# Density and density of states near the Fermi level for a set of crystals that contain gallium

Using PBE in VASP 6.6.1, we obtain the density and density of states near the Fermi level of 13 crystals that contain gallium. The table below lists the results.

```
crystal             density (g/cm³)  DOS within 0.2 eV of the Fermi level (states/eV per atom)
LiHf2GaO6 (P4/mmm)             6.47                                                      0.572
AlGa3PN3 (P3m1)                4.70                                                      0.060
Nb3Ga2 (P4/mbm)                8.20                                                      0.413
NbGaGeC (R3m)                  5.90                                                      0.434
GaMo6P (Pm-3)                  9.45                                                      0.443
GaInBiP (Pmm2)                 5.95                                                      0.149
La2Ga4Pd3Ir (P4mm)             8.93                                                      0.837
Zn5Ga (R32)                    6.68                                                      0.218
Ga4Sb2AsP (R3m)                5.00                                                      0.042
GaIn4As2N3 (R3m)               6.02                                                      0.174
Li2GaPTe (P4/mmm)              3.93                                                      0.262
Ga2B2AsN3 (Pmm2)               4.62                                                      0.152
Ga2Fe (P4/mmm)                 7.28                                                      0.738
```

The table shows a general tendency for the density to increase along with the density of states near the Fermi level, although not in every case. The tendency does not hold for Li2GaPTe and GaInBiP. With 0.262 states/eV per atom against 0.149 states/eV per atom, Li2GaPTe has the higher density of states near the Fermi level, yet its density is lower: 3.93 g/cm³ against 5.95 g/cm³. Averaged over the 3 crystals that contain nitrogen, the density is 5.11 g/cm³, compared with 6.78 g/cm³ for the rest.